**Exercise on point defects in crystals that contain cobalt: density of states near the Fermi level and defect formation energy**

For this exercise we calculated the density of states near the Fermi level and defect formation energy of 9 point defects in crystals that contain cobalt with LDA, using CP2K, and collected the results in the table.

| crystal | crystal structure | defect | DOS within 0.4 eV of the Fermi level (states/eV per atom) | defect formation energy (eV) |
|---|---|---|---|---|
| LaCo2Ge | R-3m | La vacancy, cell of 31 atoms | 1.1 | 4.1 |
| Sc4Co7Ge6 | Im-3m | Ge vacancy, cell of 33 atoms | 0.7 | 3.5 |
| CoNiSi4 | R-3m | Co vacancy, cell of 23 atoms | 0.2 | 3.0 |
| CoNi3Si8 | Pm-3m | Ni vacancy, cell of 23 atoms | 0.2 | 2.6 |
| Co4NiSi10 | R-3m | Ni-on-Si antisite (site 1 of 5), cell of 45 atoms | 0.3 | 1.2 |
| Ti4Co7Ge6 | Im-3m | Ti-on-Co antisite (6-fold site), cell of 34 atoms | 0.6 | 1.1 |
| Zr4Co7Ge6 | Im-3m | Zr-on-Co antisite (6-fold site), cell of 34 atoms | 0.6 | 1.0 |
| CoSi2 | fluorite | Si-on-Co antisite, cell of 24 atoms | 0.2 | 0.9 |
| AlCo2Pb2 | P-3m1 | Al interstitial, cell of 31 atoms | 0.8 | 0.0 |

For these crystals, the defect formation energy and the density of states near the Fermi level appear to vary independently of each other. If we take only the 4 crystals that contain silicon, we find a mean density of states near the Fermi level of 0.2 states/eV per atom, compared with 0.8 states/eV per atom for all others. These are neutral defects. The energies assume that atoms are exchanged with the pure elements.